The values of Fermi velocity and density of states near the Fermi level shown here for 9 crystals that contain mercury were obtained from calculations with LDA, run in FLEUR. The crystal structures used here had been relaxed beforehand with PBE. The mean atomic mass in the table comes from the formula of each crystal rather than from the calculations.

```
crystal	structure	mean Fermi velocity (×10⁵ m/s)	DOS within 0.2 eV of the Fermi level (states/eV per atom)	mean atomic mass (u)
LuHg	CsCl type	5.2	0.71	187.78
Hg2PBr	R-3m	6.1	0.35	128.01
Ag2Hg	P6/mmm	11.8	0.32	138.78
LaHg2	P6/mmm	5.1	0.76	180.03
NaHg2	P6/mmm	9.7	0.34	141.39
Hg2BiBr	R-3m	5.6	0.49	172.52
Hg2TeS	R-3m	5.8	0.54	140.21
Ag2Hg	I4/mmm	11.7	0.29	138.78
MgHg2	I4/mmm	10.1	0.29	141.83
```

As a rule, though not without exceptions, the Fermi velocity is lower for crystals whose density of states near the Fermi level is higher. A departure from this pattern is seen for Ag2Hg (P6/mmm) and MgHg2. Their densities of states near the Fermi level are 0.32 states/eV per atom and 0.29 states/eV per atom, so Ag2Hg (P6/mmm) has the higher density of states near the Fermi level, but the Fermi velocities are 11.8 ×10⁵ m/s and 10.1 ×10⁵ m/s, so the Fermi velocity of Ag2Hg (P6/mmm) is higher. In Fermi velocity, the table spans from LaHg2, at 5.1 ×10⁵ m/s, up to Ag2Hg (P6/mmm), at 11.8 ×10⁵ m/s.